Each of the 10 crystals that contain fluorine below was calculated with PBE+D3 in SIESTA 5.4.2, and the table gives the resulting minimum optical phonon frequency and volume per atom.

```
crystal    structure  min. optical phonon at Γ (cm⁻¹)  volume per atom (Å³)
AuBiH2F2         R3m                             −507                  15.0
Zn3CdF8        Pm-3m                             −209                  11.5
MgZnAsF        P-6m2                              −88                  19.1
Ba3CdF8        Pm-3m                              −82                  18.3
Ag2BrF        P4/nmm                               17                  20.2
BaCaCl2F2        R3m                               31                  23.5
Sr3CdF8        Pm-3m                               40                  15.8
MgF2          rutile                               80                  11.4
MgZnPF         P-6m2                              100                  17.5
MgZnNF         P-6m2                              136                  12.2
```

- No crystal here has a volume per atom above that of BaCaCl2F2, which is 23.5 Å³, and none has one below that of MgF2, which is 11.4 Å³.
- Knowing the minimum optical phonon frequency of a crystal in this set says little about its volume per atom.
- For MgZnNF 12.2 Å³, MgZnPF 17.5 Å³, MgZnAsF 19.1 Å³, where one element moves down its group, the volume per atom goes up at each step.

When a frequency in this table is negative, it should be read as imaginary. The presence of an imaginary frequency tells us that this form of the structure is not stable.